The table below lists work function and density of states near the Fermi level for 11 films with (100) faces, calculated with WC in Quantum ESPRESSO. The calculations used structures previously relaxed with PBE.

| crystal | crystal structure | film | work function (eV) | DOS within 0.2 eV of the Fermi level (states/eV per atom) |
|---|---|---|---|---|
| WMo6(100) | C2/m | 9.0 Å | 4.07 | 0.818 |
| Zr2Zn(100) | – | 8 Å, Zn at the surface | 3.54 | 1.183 |
| HfCoNiSi2(100) | I-4m2 | 7.5 Å | 4.52 | 0.769 |
| Zr2TiNbSi4(100) | – | 8 Å, Nb at the surface | 3.92 | 0.660 |
| TiPtSi2(100) | Pmn2_1 | 7.1 Å | 3.85 | 0.618 |
| Cu2Sb(100) | P4/nmm | 10.1 Å | 4.61 | 0.307 |
| Zr2TiNiSi4(100) | – | 8 Å, Ni at the surface | 4.10 | 0.545 |
| WO2(100) | rutile | 12.5 Å | 5.93 | 0.289 |
| ZrTiSi2(100) | – | 8 Å, Ti at the surface | 3.76 | 0.579 |
| Zr10Zn3Au2(100) | – | 8 Å, Au at the surface | 3.69 | 1.162 |
| TaVSe4(100) | Cmmm | 8.7 Å | 5.25 | 0.512 |

Work function and density of states near the Fermi level tend to move in opposite directions: where work function is larger, density of states near the Fermi level is usually lower. An exception: WMo6(100) has a work function of 4.07 eV against 3.76 eV for ZrTiSi2(100), so the larger value, but a density of states near the Fermi level of 0.818 states/eV per atom against 0.579 states/eV per atom, which is higher. The same deviation appears for HfCoNiSi2(100) and TiPtSi2(100). With 4.52 eV against 3.85 eV, the work function of HfCoNiSi2(100) is larger. Its density of states near the Fermi level, 0.769 states/eV per atom, is nevertheless higher than that of TiPtSi2(100), 0.618 states/eV per atom. The 5 entries that contain zirconium have an average density of states near the Fermi level of 0.826 states/eV per atom, compared with 0.552 states/eV per atom for all other entries.